## Table of shear moduli for crystals of space group Pm

This entry covers 10 crystals of space group Pm. Their shear moduli come from SevenNet-l3i5 calculations run in SevenNet. Unlike the other columns, the mean atomic mass is not computed but simply read off from the formula. Calculations of this type leave open whether every one of these crystals can be made, and some have only ever existed on paper.

```
crystal      shear modulus (GPa)  mean atomic mass (u)
BaMgSeO                       10                    64
ZrHf2Ti3H6                    21                    50
HfTiH2                        22                    57
AlGa2BAs2N2                   26                    44
PdPt3Si2Ge2                   28                   112
Ni3PtSi2Sn2                   32                    83
GeSn5N8                       35                    56
CoPtSiGe                      42                    89
Co2CuAg2Ir7                   53                   145
CuAg2Ir9                      71                   167
```

A higher mean atomic mass tends to come with a higher shear modulus in this table. BaMgSeO and AlGa2BAs2N2 go against this: BaMgSeO has a mean atomic mass of 64 u and AlGa2BAs2N2 one of 44 u, but the shear modulus is 10 GPa for BaMgSeO and 26 GPa for AlGa2BAs2N2, so that of BaMgSeO is lower. Looking at the shear modulus, BaMgSeO is at the low end of the table with 10 GPa and CuAg2Ir9 at the high end with 71 GPa.